Films with (110) faces: mean nearest-neighbour distance and surface energy

The following 9 films with (110) faces are listed with their mean nearest-neighbour distance and surface energy, as calculated with PET-MAD-S 1.6 in the program UPET 0.3.1.

| crystal | crystal structure | film | mean nearest-neighbour distance (Å) | surface energy (J/m²) |
|---|---|---|---|---|
| TiTaRe2(110) | Heusler | 6.7 Å | 2.676 | 3.4 |
| MgAlAg2(110) | Heusler | 4.6 Å | 2.740 | 0.9 |
| Ti2VC2N(110) | I4mm | 4.2 Å | 2.028 | 1.7 |
| Ta(110) | bcc | 18.6 Å | 2.809 | 2.5 |
| ZrAu2(110) | I4/mmm | 5.0 Å | 2.863 | 1.3 |
| ZnCu4(110) | I4/m | 8.2 Å | 2.459 | 1.9 |
| BAs(110) | zinc blende | 6.8 Å | 2.021 | 1.6 |
| MoC(110) | zinc blende | 8.2 Å | 1.976 | 1.8 |
| Ti2AlGa(110) | Pmmm | 4.6 Å | 2.782 | 1.9 |

No consistent pattern links the mean nearest-neighbour distance to the surface energy in these data. Of the crystals in the table, ZrAu2(110) has the largest mean nearest-neighbour distance at 2.863 Å, and MoC(110) has the smallest, at 1.976 Å.